# Table of change in volume per atom, gap between filled and empty levels and maximum atomic spin moment for point defects in crystals that contain oxygen

The table lists 11 point defects in crystals that contain oxygen together with their change in volume per atom, gap between filled and empty levels and maximum atomic spin moment, as calculated with r2SCAN+D3(BJ)-ATM in the unnamed plane-wave code.

```json
[
  {"crystal": "YTaO4", "crystal structure": "P2/c", "defect": "Ca-doped, cell of 24 atoms", "change in volume (%)": 0.62, "gap between filled and empty levels (eV)": 0.0, "max. spin moment of an atom (μB)": 0.07},
  {"crystal": "Ba2ZrSnO6", "crystal structure": "Fm-3m", "defect": "Al-doped, cell of 40 atoms", "change in volume (%)": -1.73, "gap between filled and empty levels (eV)": 0.0, "max. spin moment of an atom (μB)": 0.11},
  {"crystal": "CaMoO4", "crystal structure": "I4_1/a", "defect": "Ta-doped, cell of 48 atoms", "change in volume (%)": -0.03, "gap between filled and empty levels (eV)": 0.0, "max. spin moment of an atom (μB)": 0.14},
  {"crystal": "NbInO4", "crystal structure": "P2/c", "defect": "Cd-doped, cell of 24 atoms", "change in volume (%)": 1.33, "gap between filled and empty levels (eV)": 0.0, "max. spin moment of an atom (μB)": 0.16},
  {"crystal": "TiO2", "crystal structure": "P4_2/mnm", "defect": "H-doped, cell of 24 atoms", "change in volume (%)": 0.70, "gap between filled and empty levels (eV)": 0.0, "max. spin moment of an atom (μB)": 0.17},
  {"crystal": "CaGa2O4", "crystal structure": "spinel", "defect": "Na-doped, cell of 28 atoms", "change in volume (%)": -0.65, "gap between filled and empty levels (eV)": 0.0, "max. spin moment of an atom (μB)": 0.21},
  {"crystal": "YAlO3", "crystal structure": "Pnma", "defect": "Sn-doped, cell of 40 atoms", "change in volume (%)": 5.03, "gap between filled and empty levels (eV)": 0.5, "max. spin moment of an atom (μB)": 0.24},
  {"crystal": "AlAgO2", "crystal structure": "Pna2_1", "defect": "P-doped, cell of 32 atoms", "change in volume (%)": 3.52, "gap between filled and empty levels (eV)": 0.3, "max. spin moment of an atom (μB)": 0.25},
  {"crystal": "MgO", "crystal structure": "I4/mmm", "defect": "N-doped, +0.8% biaxial strain in the (001) plane, cell of 54 atoms", "change in volume (%)": 0.29, "gap between filled and empty levels (eV)": 0.0, "max. spin moment of an atom (μB)": 0.58},
  {"crystal": "MgSb2O6", "crystal structure": "P4_2/mnm", "defect": "N-doped, cell of 36 atoms", "change in volume (%)": 0.77, "gap between filled and empty levels (eV)": 1.9, "max. spin moment of an atom (μB)": 0.70},
  {"crystal": "Na3InP2O8", "crystal structure": "C2/m", "defect": "Sn-doped, cell of 56 atoms", "change in volume (%)": 3.20, "gap between filled and empty levels (eV)": 1.1, "max. spin moment of an atom (μB)": 0.70}
]
```

As a rough rule here, the larger the maximum atomic spin moment, the larger the gap between filled and empty levels. The trend does not hold for N-doped MgO compared with Sn-doped YAlO3. With 0.58 μB against 0.24 μB, N-doped MgO has the larger maximum atomic spin moment, but its gap between filled and empty levels of 0.0 eV is smaller than that of Sn-doped YAlO3, which is 0.5 eV.